Computed volume per atom and density of crystals of two elements

The following 11 crystals of two elements were calculated with PET-OMat-S. The program was UPET. The table shows their volume per atom and density. The column for mean atomic mass is taken from the formula alone, not from the calculations.

| crystal | volume per atom (Å³) | density (g/cm³) | mean atomic mass (u) |
|---|---|---|---|
| PtIr6 (R-3m) | 14.66 | 21.8 | 192.63 |
| HfIr3 (Cu3Au type) | 15.59 | 20.1 | 188.79 |
| ScAu3 (P6_3/mmc) | 18.55 | 14.2 | 158.97 |
| CuPd (CsCl type) | 13.62 | 10.4 | 84.98 |
| NbNi (Pmma) | 14.38 | 8.8 | 75.80 |
| AlCo (WC type) | 12.29 | 5.8 | 42.96 |
| LaSi2 (P4_332) | 22.17 | 4.9 | 65.03 |
| Ti2O3 (P-31c) | 10.98 | 4.3 | 28.75 |
| Al3Co (P6_3/mmc) | 14.15 | 4.1 | 34.97 |
| Ca3Cd (Fm-3m) | 33.21 | 2.9 | 58.16 |
| Mg5Zn (P2/m) | 21.17 | 2.4 | 31.15 |

Of all entries, PtIr6 has the highest density (21.8 g/cm³). At the other end stands Mg5Zn, with 2.4 g/cm³. The mean atomic mass and the density tend to rise together. Where the mean atomic mass is higher, the density is mostly higher too.

Ca3Cd is an exception. Its mean atomic mass is higher than that of Ti2O3 (58.16 u against 28.75 u). Yet its density, 2.9 g/cm³, is lower than that of Ti2O3, 4.3 g/cm³. Why is Ca3Cd less dense than Ti2O3, when its atoms are heavier? The answer lies in the volume per atom, 33.21 Å³ for Ca3Cd and 10.98 Å³ for Ti2O3. Density is mean atomic mass divided by this volume.